# Calculated formation energy and mean nearest-neighbour distance of crystals that contain tin

The table lists the formation energy and mean nearest-neighbour distance of 11 crystals that contain tin, calculated with PBEsol in Quantum ESPRESSO 7.5.

```
crystal	formation energy (eV/atom)	mean nearest-neighbour distance (Å)
BaHf2SnO6 (Pmm2)	-3.0302	2.1577
Si3Sn2C (P3m1)	0.3698	2.2116
Ba3ZrSn2O9 (P-3m1)	-2.6564	2.2386
Ge3Sn (P-6m2)	0.0521	2.4962
Sc6TlSnB2 (Fm-3m)	-0.5246	2.4971
GeSn (wurtzite)	0.0456	2.6403
SnS (P4_2/mmc)	-0.1809	2.6650
Au3Pd4Sn2 (P-3m1)	0.0121	2.6703
Ta3Sn (Pm-3n)	-0.0787	2.7070
AuPdSn8 (C222)	-0.2093	2.7948
Ti12In2TlSn (P-6m2)	-0.1898	2.8875
```

Of all entries, Si3Sn2C has the highest formation energy, at 0.3698 eV/atom, and BaHf2SnO6 the lowest, at -3.0302 eV/atom. Knowing the formation energy of a crystal in this table says little about its mean nearest-neighbour distance.